We calculated density of states near the Fermi level and maximum shift of a host atom for 12 point defects in crystals that contain titanium. All values come from PBEsol calculations carried out in VASP.

\begin{tabular}{lrrrr}
\hline
crystal & crystal structure & defect & DOS within 0.4 eV of the Fermi level (states/eV per atom) & max. shift of a host atom (Å) \\
\hline
Hf2TiVO8 & Cmm2 & V-on-Hf antisite (site 2 of 2), cell of 24 atoms & 0.33 & 0.1 \\
HfTiCN & P4/mmm & Ti vacancy, cell of 31 atoms & 0.23 & 0.2 \\
Ti2TaNbSi8 & Cm & Si vacancy (site 5 of 6), cell of 23 atoms & 0.30 & 0.3 \\
TiNbAl5Cu & P4/mmm & Nb-on-Ti antisite, cell of 32 atoms & 0.67 & 0.0 \\
TiTaAl6 & P4/mmm & Ti vacancy, cell of 31 atoms & 0.31 & 0.1 \\
Ti3CN2 & Immm & C vacancy, cell of 29 atoms & 0.35 & 0.1 \\
HfTiN2 & Pmmn & Hf vacancy, cell of 31 atoms & 0.36 & 0.1 \\
TiTaNbC3 & Pm & Ti vacancy (site 2 of 2), cell of 23 atoms & 0.27 & 0.1 \\
Ti2Al9W & P4/mmm & Al vacancy (site 1 of 4), cell of 23 atoms & 0.56 & 0.1 \\
Zr2HfTiN4 & Pmm2 & Zr vacancy (site 2 of 2), cell of 31 atoms & 0.35 & 0.1 \\
Ti8N5 & P-4m2 & Ti vacancy (site 3 of 4), cell of 25 atoms & 0.57 & 0.1 \\
Ti2NbN3 & I4/mmm & N vacancy (next to 4 Nb and 2 Ti), cell of 29 atoms & 0.44 & 0.1 \\
\hline
\end{tabular}

As a rule, though not without exceptions, the density of states near the Fermi level is lower for crystals whose maximum shift of a host atom is larger. The comparison of the Si vacancy in Ti2TaNbSi8 with the Ti vacancy in HfTiCN runs against the tendency: the maximum shift of a host atom of the Si vacancy in Ti2TaNbSi8 is larger (0.3 Å against 0.2 Å), whereas its density of states near the Fermi level is higher (0.30 states/eV per atom against 0.23 states/eV per atom). Separating the table into crystals that contain aluminium and those that do not gives mean densities of states near the Fermi level of 0.51 states/eV per atom for the 3 in the first group and 0.36 states/eV per atom for the rest.